# Volume per atom, density and band gap for a set of crystals of four elements

This table gives calculated values of volume per atom, density and band gap for 14 crystals of four elements. The calculations were done with SCAN in VASP. The mean atomic mass in the table is not a result of the calculations. It follows directly from the chemical formula.

| crystal | structure | mean atomic mass (u) | volume per atom (Å³) | density (g/cm³) | band gap (eV) |
|---|---|---|---|---|---|
| LaZnSbO | P4/nmm | 85.5 | 21.131 | 6.720 | 0.0 |
| Sc5HfFeSb2 | Amm2 | 78.1 | 21.265 | 6.096 | 0.0 |
| Ba2LaNbO6 | P4/mmm | 60.2 | 16.710 | 5.987 | 0.0 |
| Ta2WMoSi8 | Cmm2 | 72.2 | 13.836 | 8.665 | 0.0 |
| Ni3PdSi3Ge | Pm | 54.9 | 12.796 | 7.127 | 0.0 |
| InNiAuSn | P3m1 | 122.3 | 19.090 | 10.638 | 0.0 |
| Y2Pt2GeSn | P-4m2 | 126.6 | 22.664 | 9.272 | 0.0 |
| Ta2NbMoO8 | P-1 | 56.6 | 11.796 | 7.963 | 0.0 |
| VCo2NiSi2 | P2_1/m | 47.3 | 11.146 | 7.044 | 0.0 |
| In3AsPN | Imm2 | 77.4 | 22.521 | 5.706 | 0.0 |
| NaZnCuTe2 | P-4m2 | 81.4 | 25.296 | 5.345 | 0.7 |
| Mg4Te2SeS | P-42m | 57.9 | 28.543 | 3.370 | 2.3 |
| MgZrTiO5 | Amm2 | 30.4 | 12.384 | 4.079 | 3.4 |
| LaLuY2O6 | Pm | 58.8 | 13.963 | 6.989 | 4.4 |

Broadly speaking, where the mean atomic mass is higher, the volume per atom is larger as well. Not every pair follows this. The volume per atom of InNiAuSn (19.090 Å³) is smaller than that of Mg4Te2SeS (28.543 Å³), even though InNiAuSn has a higher mean atomic mass, 122.3 u against 57.9 u. The volume per atom ranges from 11.146 Å³ for VCo2NiSi2 up to 28.543 Å³ for Mg4Te2SeS.

Whether every one of these crystals can be made is not something these calculations reveal, and some exist only on paper.